We begin with a table of 8 point defects in crystals that contain oxygen. It shows the defect formation energy, maximum shift of a host atom and maximum atomic spin moment of each crystal, calculated in the unnamed code with PBE.

```json
[
  {"crystal": "InBO3", "crystal structure": "R-3c", "defect": "B vacancy, cell of 39 atoms", "defect formation energy (eV)": 10.539, "max. shift of a host atom (Å)": 0.04, "max. spin moment of an atom (μB)": 0.8},
  {"crystal": "GaInCu2O4", "crystal structure": "P-6m2", "defect": "Cu-on-In antisite, cell of 48 atoms", "defect formation energy (eV)": 2.294, "max. shift of a host atom (Å)": 0.11, "max. spin moment of an atom (μB)": 0.8},
  {"crystal": "Gd2O3", "crystal structure": "Ia-3", "defect": "Li interstitial, cell of 41 atoms", "defect formation energy (eV)": 0.828, "max. shift of a host atom (Å)": 0.22, "max. spin moment of an atom (μB)": 6.8},
  {"crystal": "SrCeO3", "crystal structure": "P3m1", "defect": "Sr vacancy, −1.5% biaxial strain in the (0001) plane, cell of 44 atoms", "defect formation energy (eV)": 8.485, "max. shift of a host atom (Å)": 0.23, "max. spin moment of an atom (μB)": 0.4},
  {"crystal": "InHO2", "crystal structure": "Pmn2_1", "defect": "In vacancy, cell of 31 atoms", "defect formation energy (eV)": 8.889, "max. shift of a host atom (Å)": 0.24, "max. spin moment of an atom (μB)": 0.5},
  {"crystal": "BaBe3O4", "crystal structure": "P-62c", "defect": "Be vacancy (4-fold site), cell of 63 atoms", "defect formation energy (eV)": 7.927, "max. shift of a host atom (Å)": 0.35, "max. spin moment of an atom (μB)": 0.2},
  {"crystal": "Ba2NaOsO6", "crystal structure": "Fm-3m", "defect": "H interstitial, cell of 31 atoms", "defect formation energy (eV)": -0.363, "max. shift of a host atom (Å)": 0.56, "max. spin moment of an atom (μB)": 0.6},
  {"crystal": "TiO2", "crystal structure": "P3_121", "defect": "H interstitial, cell of 28 atoms", "defect formation energy (eV)": 1.086, "max. shift of a host atom (Å)": 0.73, "max. spin moment of an atom (μB)": 0.2}
]
```

When we compare maximum shift of a host atom and maximum atomic spin moment, we find that they tend to move in opposite directions: a larger maximum shift of a host atom mostly goes with a smaller maximum atomic spin moment. The trend does not hold for the H interstitial in Ba2NaOsO6 and the Sr vacancy in SrCeO3. Although the maximum shift of a host atom of the H interstitial in Ba2NaOsO6 is larger (0.56 Å compared with 0.23 Å), its maximum atomic spin moment of 0.6 μB is larger than the 0.4 μB of the Sr vacancy in SrCeO3. The defect energies below are for neutral defects, with atoms exchanged with the pure elements.